**Band gap and maximum atomic spin moment of crystals of space group C2/m that contain bromine**

The band gap and maximum atomic spin moment of 7 crystals of space group C2/m that contain bromine are listed in the table below. All values were calculated at the rev-vdW-DF2 level with VASP.

```
crystal   band gap (eV)  max. spin moment of an atom (μB)
CoNiBr4           0.000                              2.37
CoBr2             0.000                              2.25
Ni2BrCl3          0.513                              1.43
MnBr2             1.490                              4.37
FeNi2Br6          0.000                              3.49
CdNi2Br6          0.689                              1.35
FeNiBr4           0.000                              3.49
```

Among the crystals considered, MnBr2 has the largest maximum atomic spin moment, at 4.37 μB, while the smallest maximum atomic spin moment, 1.35 μB, is obtained for CdNi2Br6. The maximum atomic spin moment does not vary in any systematic way with the band gap for these crystals.